The following data cover 8 crystals that contain nickel. For each, the table gives the volume per atom and density of states near the Fermi level, calculated with PBEsol in Quantum ESPRESSO.

```
crystal	structure	volume per atom (Å³)	DOS within 0.2 eV of the Fermi level (states/eV per atom)
FeNiB	Fmmm	8.58	0.8
Mn2Ni	P4/nmm	10.36	1.3
CoNi2Pt2	Imm2	12.48	1.3
Ti3Co2NiSi3	Amm2	12.62	0.7
Ni3Pt3P2	P-4m2	12.66	0.9
TiNiSi4	R-3m	14.44	0.3
LaNi2As2	P4/nmm	16.64	0.4
NiCuTeSe	R3m	17.12	0.6
```

Broadly, the volume per atom moves against the density of states near the Fermi level: a higher density of states near the Fermi level mostly goes with a smaller volume per atom. Compare CoNi2Pt2 with FeNiB: the density of states near the Fermi level of CoNi2Pt2 is higher (1.3 states/eV per atom against 0.8 states/eV per atom), while its volume per atom is larger (12.48 Å³ against 8.58 Å³). This runs against the tendency. NiCuTeSe and TiNiSi4 likewise go against the tendency. Of the two, NiCuTeSe has the higher density of states near the Fermi level (0.6 states/eV per atom, compared with 0.3 states/eV per atom for TiNiSi4), and still its volume per atom of 17.12 Å³ is larger than the 14.44 Å³ of TiNiSi4. Among these crystals the volume per atom is largest for NiCuTeSe and smallest for FeNiB, with values of 17.12 Å³ and 8.58 Å³.